For 15 crystals that contain gallium, the Poisson's ratio and mean nearest-neighbour distance were calculated with GFN1-xTB, using tblite 0.8.0. The results are gathered in the table below.

| crystal | structure | Poisson's ratio | mean nearest-neighbour distance (Å) |
|---|---|---|---|
| Al3Ga3SbAs3P2 | Cm | 0.3046 | 2.423 |
| Ga4InAs2P3 | Cm | 0.2806 | 2.444 |
| Al4GaInAs4P2 | Pmm2 | 0.3143 | 2.392 |
| AlGa4InAs6 | P3m1 | 0.3128 | 2.469 |
| AlGaInAs3 | P3m1 | 0.3613 | 2.476 |
| AlGa5As5N | Pm | 0.2875 | 2.338 |
| AlGaIn2P4 | Pm | 0.3096 | 2.432 |
| Ga3BiN4 | Pm | 0.3634 | 2.046 |
| MgGa4CdO8 | R3m | 0.3491 | 1.968 |
| Ga3In2P5 | R3m | 0.2943 | 2.446 |
| Al2GaAsP2 | Cm | 0.2761 | 2.397 |
| MgGa2O4 | Imma | 0.2930 | 1.923 |
| Ga5As4N | Imm2 | 0.2736 | 2.323 |
| Al2Ga2SbAs3 | Cm | 0.3227 | 2.462 |
| GaIn4AsP4 | R3m | 0.3361 | 2.531 |

The mean nearest-neighbour distance and the Poisson's ratio seem to vary independently of each other in this table. Of all the crystals listed, Ga3BiN4 has the highest Poisson's ratio, at 0.3634. The lowest Poisson's ratio belongs to Ga5As4N, at 0.2736.